Calculations with PBEsol in GPAW 26.7.0 gave the volumes per atom of the 12 crystals that contain tantalum listed here. The column for mean atomic mass was derived from the chemical formula, not calculated.

<table>
<tr><th>crystal</th><th>structure</th><th>mean atomic mass (u)</th><th>volume per atom (Å³)</th></tr>
<tr><td>LiTaO3</td><td>Cmcm</td><td>47</td><td>14.2</td></tr>
<tr><td>Ta3Nb3Sn2</td><td>Pmm2</td><td>132</td><td>18.2</td></tr>
<tr><td>TaNb2C3</td><td>P-6m2</td><td>67</td><td>12.9</td></tr>
<tr><td>Hf2Ta</td><td>P3m1</td><td>179</td><td>20.2</td></tr>
<tr><td>Ta5In3</td><td>Im-3m</td><td>156</td><td>18.5</td></tr>
<tr><td>Ta2Si</td><td>I4/mcm</td><td>130</td><td>15.9</td></tr>
<tr><td>TaBiO4</td><td>P-4m2</td><td>76</td><td>12.2</td></tr>
<tr><td>TaNb2PO10</td><td>Pm</td><td>40</td><td>13.0</td></tr>
<tr><td>TaNbC2</td><td>Imma</td><td>74</td><td>11.0</td></tr>
<tr><td>TaMo3</td><td>P4/mmm</td><td>117</td><td>15.8</td></tr>
<tr><td>TiTaW6</td><td>Pmmm</td><td>166</td><td>15.8</td></tr>
<tr><td>YTaGe2</td><td>Pmc2_1</td><td>104</td><td>18.5</td></tr>
</table>

As a tendency, the mean atomic mass was higher for crystals with a larger volume per atom. YTaGe2 was an exception when compared with TiTaW6. Its volume per atom was larger, 18.5 Å³ against 15.8 Å³, and yet its mean atomic mass was lower, 104 u against 166 u. Of all entries, the volume per atom of Hf2Ta was largest (20.2 Å³), and that of TaNbC2 was smallest (11.0 Å³).